For 7 crystals of four elements we calculated the formation energy and density of states near the Fermi level with PBEsol in GPAW, and the table collects those values.

| crystal | structure | formation energy (eV/atom) | DOS within 0.2 eV of the Fermi level (states/eV per atom) |
|---|---|---|---|
| TiTa2SiC2 | P-3m1 | −0.628 | 0.6 |
| SrPdPtAs2 | P4/nmm | −0.802 | 0.6 |
| Ru2NClF2 | Pmmm | −0.590 | 0.5 |
| Zn3PtSiS2 | R-3m | 0.106 | 0.5 |
| YTaCu2Si4 | P4mm | −0.439 | 0.3 |
| In2Au2Te3O3 | C2 | −0.475 | 0.2 |
| BaSiBH | P3m1 | −0.207 | 0.1 |

Now compare formation energy with density of states near the Fermi level: crystals with a higher formation energy mostly have a lower density of states near the Fermi level. Against the trend, Zn3PtSiS2 has a higher formation energy than In2Au2Te3O3, 0.106 eV/atom against −0.475 eV/atom, and a density of states near the Fermi level that is higher, 0.5 states/eV per atom against 0.2 states/eV per atom.